Listed here are 11 point defects in crystals that contain sulfur together with their maximum gap near the Fermi level and maximum atomic spin moment, as calculated in VASP at the HSE06 level. These calculations start from structures that had already been relaxed with PBE+D3(BJ).

```
crystal    crystal structure                                                                 defect  max. gap near the Fermi level (eV)  max. spin moment of an atom (μB)
SnSeS                   P3m1                                              P-doped, cell of 36 atoms                               0.616                             0.210
GeSnS4                  P3m1                                             In-doped, cell of 24 atoms                               0.787                             0.120
ZrSnS4                  P3m1                                                               2.78% Sb                               0.658                             0.285
MoS2                P6_3/mmc                                             Bi-doped, cell of 24 atoms                               0.734                             0.213
GaS                 P6_3/mmc  Cd-doped, −2.25% biaxial strain in the (0001) plane, cell of 32 atoms                               1.889                             0.123
Al2SeS                 P-6m2                                              P-doped, cell of 32 atoms                               1.138                             0.218
TaReMo2S8               Pmm2                                      Mo interstitial, cell of 25 atoms                               0.515                             0.000
WMoS4                  P-6m2     Re-doped, −1% biaxial strain in the (0001) plane, cell of 24 atoms                               0.667                             0.361
WTeS                   P-6m2                                              I-doped, cell of 24 atoms                               0.658                             0.154
MoSeS                  P-3m1                                             Cl-doped, cell of 24 atoms                               0.485                             0.345
WMoTeS3                 P3m1                                           Mo vacancy, cell of 23 atoms                               0.207                             0.200
```

The maximum atomic spin moment ranges from 0.000 μB for the Mo interstitial in TaReMo2S8 to 0.361 μB for Re-doped WMoS4. The maximum atomic spin moment and the maximum gap near the Fermi level do not appear to be related in any consistent way here.